### Computed band gap and lattice parameter a of crystals of space group R-3m that contain selenium

For 11 crystals of space group R-3m that contain selenium, we calculated the band gap and lattice parameter a with optB88-vdW, using VASP 6.6.1. The results are given below. Unlike the other columns, the mean atomic mass is derived from the formula rather than calculated.

\begin{tabular}{lrrr}
\hline
crystal & band gap (eV) & a (Å) & mean atomic mass (u) \\
\hline
BSe & 1.856 & 3.2842 & 44.89 \\
Pb2SeS & 0.443 & 4.3041 & 131.36 \\
NaLuSe2 & 1.881 & 4.0551 & 88.98 \\
Bi2Se3 & 0.228 & 4.1949 & 130.97 \\
Sn2TeSe & 0.000 & 4.4102 & 111.00 \\
Pb2TeSe & 0.631 & 4.5039 & 155.24 \\
ZrSe2 & 0.232 & 3.7980 & 83.06 \\
Cd2SeS & 0.000 & 3.9649 & 83.96 \\
Sb2TeSe2 & 0.216 & 4.1815 & 105.81 \\
Sb2Se3 & 0.000 & 4.0885 & 96.09 \\
AlSiSe & 1.249 & 3.8324 & 44.68 \\
\hline
\end{tabular}

Pb2TeSe has the largest lattice parameter a in the table, and BSe has the smallest lattice parameter a. A higher mean atomic mass is, in most cases, accompanied by a larger lattice parameter a. The trend does not hold for BSe and AlSiSe. Although the mean atomic mass of BSe is higher (44.89 u compared with 44.68 u), its lattice parameter a is smaller, at 3.2842 Å against 3.8324 Å. Separating the 3 crystals that contain tellurium from the rest gives a mean lattice parameter a of 4.3652 Å for this group and 3.9403 Å for the remainder.